Computed defect formation energy and maximum shift of a host atom for a set of cobalt vacancies

Calculations with LDA in the unnamed code supply the defect formation energy and maximum shift of a host atom of the 6 cobalt vacancies gathered in the following table.

```
crystal   crystal structure                                                                 defect  defect formation energy (eV)  max. shift of a host atom (Å)
CoPdTe4                P2/m                                           Co vacancy, cell of 23 atoms                          1.26                            0.3
Co2P                 I4/mmm  Co vacancy, +1.5% biaxial strain in the (001) plane, cell of 23 atoms                          1.69                            0.1
CoNi3Si8             P4/mmm                                           Co vacancy, cell of 47 atoms                          3.63                            0.1
KCoO2                P4/nmm                                           Co vacancy, cell of 31 atoms                          2.86                            0.6
Co                      fcc                                           Co vacancy, cell of 26 atoms                          2.13                            0.0
CoO                    R-3m                                           Co vacancy, cell of 27 atoms                         −2.43                            0.2
```

Judging from this table, the maximum shift of a host atom says little about the defect formation energy. With 3.63 eV, the Co vacancy in CoNi3Si8 has the highest defect formation energy in the table, and the Co vacancy in CoO has the lowest, at −2.43 eV. Defect energies refer to neutral defects, with atoms exchanged with the pure elements.